**Results for crystals of space group R3m: formation energy, density and minimum optical phonon frequency**

I ran LDA calculations in CP2K for 8 crystals of space group R3m, and the table gives the resulting formation energy, density and minimum optical phonon frequency.

<table>
<tr><th>crystal</th><th>formation energy (eV/atom)</th><th>density (g/cm³)</th><th>min. optical phonon at Γ (cm⁻¹)</th></tr>
<tr><td>InTlS3</td><td>−0.437</td><td>6.415</td><td>−62</td></tr>
<tr><td>InTlSe3</td><td>−0.310</td><td>7.622</td><td>28</td></tr>
<tr><td>AlInBiAs</td><td>−0.129</td><td>6.077</td><td>39</td></tr>
<tr><td>InTlTe3</td><td>−0.172</td><td>7.832</td><td>41</td></tr>
<tr><td>ScBiTe2S</td><td>−0.905</td><td>6.666</td><td>42</td></tr>
<tr><td>AlInSbAs</td><td>−0.228</td><td>5.038</td><td>46</td></tr>
<tr><td>SiGe3</td><td>0.012</td><td>4.818</td><td>71</td></tr>
<tr><td>GaBAsP</td><td>0.006</td><td>4.714</td><td>101</td></tr>
</table>

The minimum optical phonon frequency ranges from −62 cm⁻¹ for InTlS3 to 101 cm⁻¹ for GaBAsP. As a rule, though not without exceptions, a higher density goes together with a lower minimum optical phonon frequency in this table. This does not hold for InTlTe3 and InTlS3. Although the density of InTlTe3 is higher (7.832 g/cm³ compared with 6.415 g/cm³), its minimum optical phonon frequency is higher (41 cm⁻¹ compared with −62 cm⁻¹). Of the crystals listed, 3 contain thallium. Their mean minimum optical phonon frequency is 2 cm⁻¹, while the others have a mean of 60 cm⁻¹. The minimum optical phonon frequency rises at every step of the series InTlS3 −62 cm⁻¹, InTlSe3 28 cm⁻¹, InTlTe3 41 cm⁻¹, in which one element descends its group.

Any negative entry among the phonon frequencies represents an imaginary mode. Its presence means that this form of the structure is not stable. These results say nothing about whether all the crystals can be made, and a number of them are purely hypothetical.